**Crystals of space group Pm that contain phosphorus compared by volume per atom and effective hole mass**

For this comparison I took 10 crystals of space group Pm that contain phosphorus and calculated their volume per atom and effective hole mass with PBE, using VASP.

| crystal | volume per atom (Å³) | hole mass (mₑ) |
|---|---|---|
| Ga8As7P | 23.3 | 0.05 |
| Ga2In4AsP5 | 25.0 | 0.10 |
| Al5GaSb4AsP | 27.3 | 0.16 |
| Al5GaSb2As3P | 25.2 | 0.18 |
| B4Sb2AsP | 15.4 | 0.25 |
| Al5GaAs2P4 | 21.7 | 0.29 |
| Al4GaInB2P8 | 18.9 | 0.29 |
| Al3GaB2P6 | 17.6 | 0.31 |
| Al8As3P5 | 21.8 | 0.35 |
| Ta2NbPO10 | 13.3 | 1.95 |

Ta2NbPO10 has the largest effective hole mass here (1.95 mₑ), while Ga8As7P sits at the other end with 0.05 mₑ. The effective hole mass and the volume per atom largely move against each other: the larger the one, the smaller the other, as a rule. The tendency does not hold for Al8As3P5 compared with B4Sb2AsP. Although the effective hole mass of Al8As3P5 is larger (0.35 mₑ against 0.25 mₑ), its volume per atom, 21.8 Å³, is larger than the 15.4 Å³ of B4Sb2AsP. A further case is Al5GaSb4AsP compared with Ga8As7P. Here Al5GaSb4AsP has the larger effective hole mass (0.16 mₑ, against 0.05 mₑ for Ga8As7P), and still its volume per atom of 27.3 Å³ is larger than the 23.3 Å³ I obtained for Ga8As7P. Splitting the table in two, I get a mean effective hole mass of 0.20 mₑ for the 7 crystals that contain gallium and of 0.85 mₑ for the rest.